# Calculated longitudinal speed of sound, elastic constant C44, elastic constant C11 and volume per atom of crystals that contain silver

This section collects the longitudinal speed of sound, elastic constant C44, elastic constant C11 and volume per atom of 8 crystals that contain silver. Every value was obtained from PBE calculations carried out in VASP.

```
crystal               longitudinal speed of sound (km/s)  C44 (GPa)  C11 (GPa)  volume per atom (Å³)
AlAgRhRu (F-43m)                                   5.218       97.3      217.6                 14.77
GaAgO2 (P3m1)                                      4.292       12.6      116.8                 13.96
LiAgS (half-Heusler)                               4.136       18.9       76.7                 18.07
MgAgSb (P4/nmm)                                    3.371       12.8       73.6                 22.81
LiMg2Ag (Heusler)                                  4.681       42.5       61.6                 18.62
AgBr (rock salt)                                   2.836        7.5       53.0                 24.88
AgCl (rock salt)                                   3.080        6.2       52.7                 22.02
Ag2ClF (P4/mmm)                                    3.044        2.8       51.0                 18.89
```

At 5.218 km/s, the longitudinal speed of sound of AlAgRhRu is highest among these crystals, and at 2.836 km/s, that of AgBr is lowest. Sorting the crystals by longitudinal speed of sound reveals a general tendency for the elastic constant C44 to be higher where the longitudinal speed of sound is higher. A counterexample is provided by GaAgO2, whose longitudinal speed of sound of 4.292 km/s is higher than the 4.136 km/s of LiAgS, while its elastic constant C44 of 12.6 GPa is lower than that of LiAgS, which is 18.9 GPa. Compared with measurement, PBE generally overestimates volumes slightly, which leads to slightly low densities.